Crystals that contain gallium, formation energy, band gap and density

Calculated formation energy, band gap and density of 19 crystals that contain gallium are given below. Method: LDA. Program: SIESTA 5.4.2. Mean atomic mass is fixed by the formula and is not a calculated quantity.

| crystal | structure | mean atomic mass (u) | formation energy (eV/atom) | band gap (eV) | density (g/cm³) |
|---|---|---|---|---|---|
| BaTiGaIr | F-43m | 111.8 | 0.06 | 0.00 | 10.0 |
| TiGaSb | Fdd2 | 79.8 | -0.39 | 0.00 | 7.5 |
| GaAuAsP | R3m | 93.1 | 0.05 | 0.00 | 7.3 |
| Ga2Au2TeSe3 | P3m1 | 112.2 | 0.04 | 0.00 | 7.2 |
| GaIn | R-3m | 92.3 | 0.07 | 0.00 | 7.1 |
| GaIn3Te4 | I422 | 115.6 | -0.23 | 0.00 | 6.7 |
| Mg2GaNi3 | R-3m | 49.1 | -0.36 | 0.00 | 6.2 |
| GaSb | Pa-3 | 95.7 | -0.04 | 0.00 | 6.2 |
| GaIn4B3Sb8 | P3m1 | 96.0 | 0.31 | 0.00 | 6.0 |
| ZnAl2Ga2CdO8 | Imm2 | 35.7 | -2.51 | 2.72 | 5.8 |
| Ga2In6Te3Se5 | Pm | 100.4 | -0.40 | 0.00 | 5.7 |
| ZnGa2Se4 | I-4 | 74.4 | -0.61 | 1.46 | 5.4 |
| GaBN2 | P3m1 | 27.1 | -0.99 | 3.63 | 5.3 |
| GaSbAs2 | R3m | 85.3 | 0.08 | 0.00 | 5.2 |
| Ga4As3P | Amm2 | 66.8 | -0.34 | 0.76 | 5.1 |
| YAl2GaN4 | Cm | 33.6 | -1.56 | 2.32 | 4.6 |
| Al3Ga3Sb2As3P | Cm | 65.8 | -0.32 | 0.85 | 4.6 |
| LiGaO2 | Pna2_1 | 27.2 | -2.33 | 3.35 | 4.3 |
| Li2Ga2TeS3 | C2 | 47.1 | -1.00 | 2.51 | 3.7 |

Density and band gap tend to move in opposite directions: where density is higher, band gap is mostly smaller. The tendency does not hold for ZnAl2Ga2CdO8 and Ga4As3P. Although the density of ZnAl2Ga2CdO8 (5.8 g/cm³) is higher than that of Ga4As3P (5.1 g/cm³), its band gap (2.72 eV) is larger than that of Ga4As3P (0.76 eV).

A further exception is GaBN2. Its density of 5.3 g/cm³ is higher than that of YAl2GaN4 (4.6 g/cm³), but its band gap of 3.63 eV is larger than the 2.32 eV of YAl2GaN4. The density of ZnAl2Ga2CdO8 (5.8 g/cm³) is close to that of Ga2In6Te3Se5 (5.7 g/cm³). Their band gaps differ clearly: 2.72 eV against 0.00 eV. Of the crystals listed, BaTiGaIr has the highest density and Li2Ga2TeS3 the lowest. Measured band gaps are usually larger than those from LDA.